Bulk modulus, maximum zone-centre phonon frequency without LO shift and Debye temperature of crystals that contain hafnium

For this table we took 10 crystals that contain hafnium and ran PET-OMat-S calculations in UPET 0.3.1 to get their bulk modulus, maximum zone-centre phonon frequency without LO shift and Debye temperature. The mean atomic mass column came from the formulas, not from the calculations.

| crystal | bulk modulus (GPa) | max. phonon at Γ, no LO shift (cm⁻¹) | elastic Debye temperature (K) | mean atomic mass (u) |
|---|---|---|---|---|
| HfTaSi (P3_212) | 153.8 | 291.53 | 313.53 | 129.17 |
| HfWB (P3m1) | 186.2 | 638.80 | 318.11 | 124.38 |
| Hf3P4 (I-43d) | 131.4 | 319.60 | 333.79 | 94.20 |
| Hf2CoNiSi2 (R3m) | 152.1 | 294.50 | 374.70 | 88.46 |
| Hf2TiCN2 (P-3m1) | 245.5 | 619.09 | 569.58 | 74.15 |
| Hf3NbSi8 (C222) | 142.9 | 373.07 | 479.71 | 71.09 |
| HfMo2N3 (C2/m) | 293.9 | 570.64 | 608.81 | 68.74 |
| HfCrN2 (P4/mmm) | 220.0 | 517.03 | 536.84 | 64.62 |
| HfV3O8 (C2/m) | 219.2 | 771.77 | 643.47 | 38.28 |
| HfSi5N8 (R-3m) | 248.0 | 919.56 | 925.80 | 30.78 |

We saw mean atomic mass run against Debye temperature in the main, so that a higher Debye temperature usually went with a lower mean atomic mass. An exception we marked was Hf2TiCN2. Its Debye temperature of 569.58 K was higher than the 479.71 K of Hf3NbSi8, but its mean atomic mass of 74.15 u came out higher than the 71.09 u of Hf3NbSi8. The 4 crystals that contain nitrogen had a mean Debye temperature of 660.26 K, compared with 410.55 K for the others.